# The band gaps of crystals of space group R-3

We calculated the band gaps of 10 crystals of space group R-3. The method was LDA, and the program was FLEUR MaX-R8.1. The results fill the table below. The crystal structures were relaxed beforehand with a different method, PBE. The mean atomic mass is not a calculated result. It follows directly from each formula. LDA tends to give band gaps that are smaller than the measured values.

| crystal | mean atomic mass (u) | band gap (eV) |
|---|---|---|
| Ge | 72.63 | 0.0 |
| MnCoO3 | 32.37 | 0.0 |
| ZnSnO3 | 46.42 | 1.2 |
| La2TiSnO6 | 54.04 | 1.4 |
| TaNbAg2O6 | 58.56 | 1.5 |
| TaNbH2O6 | 37.19 | 2.0 |
| AgNbO3 | 49.75 | 2.1 |
| AlGaBi2O6 | 61.07 | 2.5 |
| La2TiZnO6 | 48.71 | 3.0 |
| CaLa2TiO6 | 46.18 | 3.1 |

The 3 crystals that contain lanthanum have a mean band gap of 2.5 eV. The others average 1.3 eV. The band gap and the mean atomic mass vary here without a clear connection.